Calculated mean nearest-neighbour distance, formation energy and density of crystals that contain lanthanum

This report covers 15 crystals that contain lanthanum. For each of them I calculated the mean nearest-neighbour distance, formation energy and density with PBE in the unnamed code, and the table gives the values.

| crystal | mean nearest-neighbour distance (Å) | formation energy (eV/atom) | density (g/cm³) |
|---|---|---|---|
| LaTaP2Cl2 (R-3m) | 2.608 | -0.69 | 5.39 |
| Ba2NaLaTi4O12 (P4/mmm) | 2.128 | -3.05 | 5.47 |
| SrLa2O4 (Cmcm) | 2.423 | -3.14 | 5.76 |
| La2YAl3O9 (P4/mmm) | 2.037 | -3.23 | 6.06 |
| Ba2LaSbO6 (Fm-3m) | 2.265 | -2.58 | 6.30 |
| NaLaTa2O7 (I-4m2) | 2.049 | -2.92 | 6.37 |
| La3Mg3GaTl2 (P-6) | 3.083 | -0.42 | 6.42 |
| SrLaCuTeO6 (F-43m) | 2.166 | -1.87 | 6.42 |
| La2LuScO6 (P3m1) | 2.242 | -3.34 | 6.78 |
| LiLa2NiSb4 (P-4m2) | 2.929 | -0.83 | 6.85 |
| La2GaNiSb4 (P-4m2) | 2.982 | -0.66 | 7.25 |
| La2ZnNiSb4 (P-4m2) | 2.942 | -0.72 | 7.30 |
| LaInBi (I4_1md) | 3.142 | -0.48 | 7.69 |
| LaTaO4 (P-4m2) | 2.165 | -2.88 | 8.30 |
| LaWSb3 (Pbcm) | 2.919 | -0.35 | 8.72 |

I find the largest mean nearest-neighbour distance for LaInBi, at 3.142 Å, and the smallest mean nearest-neighbour distance for La2YAl3O9, at 2.037 Å. Broadly, a crystal with a larger mean nearest-neighbour distance also has a higher formation energy in these results. The trend fails for La2LuScO6 and NaLaTa2O7. La2LuScO6 leads in mean nearest-neighbour distance, 2.242 Å to 2.049 Å, and yet its formation energy of -3.34 eV/atom is lower than the -2.92 eV/atom of NaLaTa2O7. The same kind of exception appears for SrLa2O4 and SrLaCuTeO6. With 2.423 Å, the mean nearest-neighbour distance of SrLa2O4 is larger than the 2.166 Å of SrLaCuTeO6, yet the formation energy of SrLa2O4, -3.14 eV/atom, is lower than that of SrLaCuTeO6, -1.87 eV/atom.